Computed minimum direct gap and electron affinity for a set of films that contain aluminium

The minimum direct gap and electron affinity in this table belong to 6 films that contain aluminium and result from calculations with HSE06@PBE in GPAW 26.7.0. A separate PBE relaxation fixed the crystal structures before this step.

| crystal | crystal structure | film | minimum direct gap (eV) | electron affinity (eV) |
|---|---|---|---|---|
| AlB2N3(010) | Cm | 5.3 Å | 3.7 | 2.36 |
| Al2Ga2PN3(110) | Fmm2 | 11.9 Å | 1.8 | 3.38 |
| Al4N3F3(100) | C2 | 4.1 Å | 1.7 | 3.69 |
| AlGaIn2As4(010) | Cm | 10.5 Å | 1.4 | 3.95 |
| AlGa3InAs5(010) | Cm | 6.2 Å | 1.2 | 4.48 |
| AlGaTlP3(010) | Imm2 | 6.0 Å | 1.6 | 4.57 |

AlGaTlP3(010) has the largest electron affinity in the table, 4.57 eV, and AlB2N3(010) has the smallest, 2.36 eV. The minimum direct gap and the electron affinity mostly move in opposite directions: where the minimum direct gap is larger, the electron affinity is usually smaller. AlGaTlP3(010) does not fit this tendency: its minimum direct gap is larger than that of AlGaIn2As4(010) (1.6 eV against 1.4 eV), yet its electron affinity is larger, 4.57 eV against 3.95 eV. The mean electron affinity is 3.14 eV for the 3 crystals that contain nitrogen and 4.33 eV for the rest.